## Calculated density and shear modulus for crystals that contain arsenic

Each of the 10 crystals that contain arsenic in the table was calculated with PET-OMAD-S in UPET 0.3.1, and the columns give the density and shear modulus that came out.

<table>
<tr><th>crystal</th><th>structure</th><th>density (g/cm³)</th><th>shear modulus (GPa)</th></tr>
<tr><td>CdHgAs2P2</td><td>C2</td><td>6.2</td><td>19.8</td></tr>
<tr><td>Ga3InAsN3</td><td>P3m1</td><td>6.2</td><td>47.6</td></tr>
<tr><td>Ga5In2As7</td><td>R3m</td><td>5.4</td><td>31.3</td></tr>
<tr><td>In6AsP5</td><td>Cm</td><td>4.9</td><td>30.7</td></tr>
<tr><td>Ga7As3P4</td><td>Cm</td><td>4.7</td><td>41.7</td></tr>
<tr><td>Al2In2SbAs2P</td><td>Amm2</td><td>4.6</td><td>27.8</td></tr>
<tr><td>GaInAsP3</td><td>P3m1</td><td>4.3</td><td>22.0</td></tr>
<tr><td>B5As2P2N</td><td>R3m</td><td>4.1</td><td>85.7</td></tr>
<tr><td>Al6AsN5</td><td>Pm</td><td>3.5</td><td>91.4</td></tr>
<tr><td>K4Na4Si3GeAs8</td><td>C2</td><td>3.1</td><td>8.9</td></tr>
</table>

Among these crystals, K4Na4Si3GeAs8 has the lowest shear modulus, 8.9 GPa, while Al6AsN5 has the highest shear modulus, 91.4 GPa. The density does not follow the shear modulus in any clear way across these crystals. For the 3 crystals that contain nitrogen, the shear modulus averages 74.9 GPa, compared with 26.0 GPa for all the others.